## Table of minimum direct gaps for crystals of space group Cm

For 8 crystals of space group Cm I calculated the minimum direct gaps with PBEsol, running the calculations in CP2K. The table lists the results. The geometries were relaxed with r2SCAN in a separate step before I ran these calculations. Note on the mean atomic mass: it is derived from the formula, not from the calculations.

| crystal | minimum direct gap (eV) | mean atomic mass (u) |
|---|---|---|
| TaNb2VO10 | 1.2 | 41.3 |
| Lu2ScNbO7 | 4.1 | 54.5 |
| BaZr2PbO6 | 3.7 | 62.3 |
| Ta2O5 | 3.2 | 63.1 |
| KPH2SeO3 | 3.9 | 24.9 |
| Ti3N2O3 | 1.7 | 27.5 |
| W3MoO12 | 1.1 | 52.5 |
| Ta2Nb4O15 | 2.8 | 46.4 |

In this table Lu2ScNbO7 reaches the largest minimum direct gap, 4.1 eV, while W3MoO12 has the smallest minimum direct gap, 1.1 eV. Knowing the minimum direct gap of a crystal in this table tells little about its mean atomic mass.